The table below lists the transverse speed of sound and longitudinal speed of sound of 9 crystals of the NiAs type, all calculated with SevenNet-0 in SevenNet 0.13.0.

\begin{tabular}{lrr}
\hline
crystal & transverse speed of sound (km/s) & longitudinal speed of sound (km/s) \\
\hline
NbN & 4.2 & 7.8 \\
WN & 2.9 & 6.0 \\
CoCu & 2.4 & 4.9 \\
FePd & 2.2 & 4.5 \\
ScTe & 2.1 & 4.1 \\
RhTe & 1.6 & 4.0 \\
NiTe & 1.2 & 3.9 \\
PdTe & 0.9 & 3.5 \\
GaAs & 0.9 & 3.4 \\
\hline
\end{tabular}

There is a general tendency in the table for the transverse speed of sound to be higher when the longitudinal speed of sound is higher. The 4 crystals that contain tellurium have a mean longitudinal speed of sound of 3.9 km/s, compared with 5.3 km/s for the rest. Of the crystals listed, NbN has the highest longitudinal speed of sound, 7.8 km/s, and GaAs the lowest, 3.4 km/s.